Films that contain antimony: computed band gap and ionisation energy

We calculate the band gap and ionisation energy of 10 films that contain antimony with PBEsol, using SIESTA 5.4.2, and collect the results in the table below. Before these calculations, we relax the crystal structures with r2SCAN.

| crystal | crystal structure | film | band gap (eV) | ionisation energy (eV) |
|---|---|---|---|---|
| AlBSbN(11-20) | P3m1 | 3.4 Å | 1.705 | 4.776 |
| Ga2In3Sb2As3(11-20) | R3m | 4.3 Å | 1.444 | 5.013 |
| NaSb(001) | P2_1/c | 5.5 Å | 1.243 | 3.352 |
| Al2Ga3Sb5(100) | Imm2 | 8.7 Å | 0.747 | 4.591 |
| Ga4BSb2As3(11-20) | R3m | 8.0 Å | 0.619 | 4.737 |
| Ga2InSb3(010) | Imm2 | 13.5 Å | 0.584 | 4.419 |
| Al2SbP(11-20) | P3m1 | 6.1 Å | 0.571 | 4.997 |
| Al4Sb3As(11-20) | R3m | 10.7 Å | 0.567 | 4.820 |
| AlInSbP(11-20) | R3m | 6.4 Å | 0.417 | 5.025 |
| ZnSb(001) | Pbca | 12.1 Å | 0.360 | 4.520 |

We find no clear connection between the band gap and the ionisation energy here. Among the crystals, AlInSbP(11-20) reaches the highest ionisation energy with 5.025 eV, while NaSb(001) shows the lowest ionisation energy with 3.352 eV. The 5 crystals that contain aluminium have a mean ionisation energy of 4.842 eV, and the others have one of 4.408 eV.